**Computed mean nearest-neighbour distance and formation energy for crystals that contain vanadium**

The table below lists the mean nearest-neighbour distance and formation energy of 6 crystals that contain vanadium, calculated with LDA in VASP.

| crystal | structure | mean nearest-neighbour distance (Å) | formation energy (eV/atom) |
|---|---|---|---|
| VCoTe4 | Cmmm | 2.52 | −0.11 |
| V3Co | Pm-3n | 2.34 | −0.24 |
| Ti4V2CN | P-3m1 | 2.23 | −0.68 |
| VCoS4 | Cmmm | 2.20 | −0.68 |
| Ti2NbVCr2N6 | P-3m1 | 2.05 | −1.37 |
| NbVO4 | P-4m2 | 1.96 | −2.76 |

The mean nearest-neighbour distance ranges from 1.96 Å for NbVO4 up to 2.52 Å for VCoTe4. Compare the formation energy and mean nearest-neighbour distance columns: a higher formation energy tends to go with a larger mean nearest-neighbour distance.